# Worked example: band gap and maximum zone-centre phonon frequency without LO shift of crystals that contain selenium

In this example, 14 crystals that contain selenium are compared. Their band gap and maximum zone-centre phonon frequency without LO shift were calculated with rVV10, using Quantum ESPRESSO.

| crystal | band gap (eV) | max. phonon at Γ, no LO shift (cm⁻¹) |
|---|---|---|
| PbSeO3 (P2_1/m) | 2.726 | 725 |
| Se2C (rutile) | 1.900 | 1237 |
| SeC (P2_13) | 1.421 | 943 |
| Ge2SeS (Pmn2_1) | 0.997 | 287 |
| WSe2 (P6_3/mmc) | 0.900 | 291 |
| WMoSe4 (P-6m2) | 0.816 | 330 |
| MoSe2 (P6_3/mmc) | 0.772 | 331 |
| Al4TeSeS2 (P3m1) | 0.702 | 447 |
| W2Te3Se (P3m1) | 0.629 | 258 |
| WMoTe2Se2 (P-6m2) | 0.628 | 281 |
| Mo2Te3Se (P3m1) | 0.516 | 296 |
| CrSe2 (P6_3/mmc) | 0.459 | 382 |
| Pb2SeS (P4/nmm) | 0.367 | 179 |
| In4TeSeS2 (P3m1) | 0.000 | 247 |

For Se2C, the maximum zone-centre phonon frequency without LO shift is highest in the table, at 1237 cm⁻¹. For Pb2SeS, it is lowest, at 179 cm⁻¹. A higher maximum zone-centre phonon frequency without LO shift mostly goes with a larger band gap in this table, but not in every case. Not all crystals follow the trend, as CrSe2 and Ge2SeS show. The maximum zone-centre phonon frequency without LO shift is higher for CrSe2 (382 cm⁻¹ versus 287 cm⁻¹), but the band gap of CrSe2, 0.459 eV, is smaller than that of Ge2SeS, 0.997 eV. The series CrSe2 382 cm⁻¹, MoSe2 331 cm⁻¹, WSe2 291 cm⁻¹ shows what happens when one element is moved down its group of the periodic table: the maximum zone-centre phonon frequency without LO shift decreases at every step.